## Films that contain gallium: calculated surface energy and mean nearest-neighbour distance

The values in the table below are the surface energy and mean nearest-neighbour distance of 9 films that contain gallium, calculated with PET-MAD-S 1.6+D3(BJ) using UPET 0.3.1.

| crystal | crystal structure | film | surface energy (J/m²) | mean nearest-neighbour distance (Å) |
|---|---|---|---|---|
| GaInSb2(11-20) | P3m1 | 6.7 Å | 0.567 | 2.68 |
| GaIn2SbAs2(11-20) | P3m1 | 6.6 Å | 0.722 | 2.56 |
| GaIn4As5(010) | Imm2 | 10.8 Å | 0.715 | 2.56 |
| AlGa3Bi2As2(010) | Cm | 4.3 Å | 0.519 | 2.49 |
| Ga3SbAsP(11-20) | P3m1 | 8.2 Å | 0.734 | 2.42 |
| GaInP2(11-20) | P3m1 | 10.0 Å | 0.788 | 2.38 |
| Ga3As2P(100) | Pmn2_1 | 5.9 Å | 0.931 | 2.38 |
| GaRu2P(100) | P2_1 | 14.1 Å | 2.655 | 2.32 |
| GaAl3N4(11-20) | P3m1 | 6.3 Å | 2.562 | 1.82 |

No crystal in the table has a mean nearest-neighbour distance above that of GaInSb2(11-20), which is 2.68 Å, or below that of GaAl3N4(11-20), which is 1.82 Å. The surface energy and the mean nearest-neighbour distance broadly run against each other here, so that a higher surface energy usually comes with a smaller mean nearest-neighbour distance. Not every pair fits, though. GaIn2SbAs2(11-20) has a surface energy of 0.722 J/m² and AlGa3Bi2As2(010) one of 0.519 J/m², so GaIn2SbAs2(11-20) is the one with the higher surface energy, and still its mean nearest-neighbour distance of 2.56 Å is larger than the 2.49 Å of AlGa3Bi2As2(010).